## Table: maximum shift of a host atom and outward shift of the neighbours of point defects in crystals that contain mercury

Here you find 9 point defects in crystals that contain mercury, each with its maximum shift of a host atom and outward shift of the neighbours. These numbers come from PET-OMAD-S calculations run in UPET.

| crystal | crystal structure | defect | max. shift of a host atom (Å) | mean outward shift of neighbours (Å) |
|---|---|---|---|---|
| Zn3Hg2S5 | R3m | Hg vacancy (site 1 of 2), cell of 29 atoms | 0.31 | -0.269 |
| Hg2SeS | P-4m2 | S vacancy, cell of 31 atoms | 0.77 | -0.049 |
| MgZnCdHgTe4 | I-4 | Cd-on-Mg antisite, cell of 32 atoms | 0.02 | 0.023 |
| HgCdTe2 | P-4m2 | Hg-on-Cd antisite, cell of 32 atoms | 0.01 | 0.005 |
| Cd5HgSe3S3 | P3m1 | S vacancy (site 3 of 3), cell of 35 atoms | 0.86 | -0.376 |
| HgZnTe2 | P6_3mc | Hg-on-Zn antisite, cell of 32 atoms | 0.19 | 0.134 |
| ZnHgTeS | P3m1 | Hg vacancy, cell of 35 atoms | 0.25 | -0.145 |
| CdHg3Te3Se | Pmm2 | Hg-on-Cd antisite, cell of 32 atoms | 0.01 | 0.005 |
| Na2HgSn | F-43m | Hg vacancy, cell of 31 atoms | 0.31 | -0.139 |

Averaged over the 5 crystals that contain tellurium, the maximum shift of a host atom is 0.10 Å. For the remaining crystals the mean is 0.56 Å. On the whole, a larger outward shift of the neighbours tends to come with a smaller maximum shift of a host atom. The Hg-on-Zn antisite in HgZnTe2 and the Hg-on-Cd antisite in HgCdTe2 go against this tendency. With an outward shift of the neighbours of 0.134 Å, the Hg-on-Zn antisite in HgZnTe2 is above the Hg-on-Cd antisite in HgCdTe2 (0.005 Å), while the maximum shift of a host atom of the Hg-on-Zn antisite in HgZnTe2, 0.19 Å, is larger than that of the Hg-on-Cd antisite in HgCdTe2, 0.01 Å.